## Crystals that contain tin: density and shear modulus

Below are 12 crystals that contain tin. Their density and shear modulus were calculated with PET-MAD-S 1.6. The program was UPET 0.3.1.

```
crystal,density (g/cm³),shear modulus (GPa)
Si5Ge6Sn (Pm),4.27,42
Cu3Au2PdSn6 (R3),9.54,25
SnPb6Te7 (R-3m),7.69,20
Rh7Sn (Fm-3m),12.17,114
ZnAg2SnS4 (Pmn2_1),4.76,15
Si7SnC8 (Pm),3.87,160
CdSnAs2 (I-42d),5.57,22
InAg9SnBi (P3m1),10.07,16
Cu2AgSn (Pmmn),9.36,28
GaCu6Sn (Pmm2),9.04,47
GeSn2Pb (R3m),6.32,18
Si2GeSn2C3 (Cm),5.31,47
```

The density does not tell us much about the shear modulus here. Si7SnC8 has the highest shear modulus, with 160 GPa. ZnAg2SnS4 has the lowest, with 15 GPa.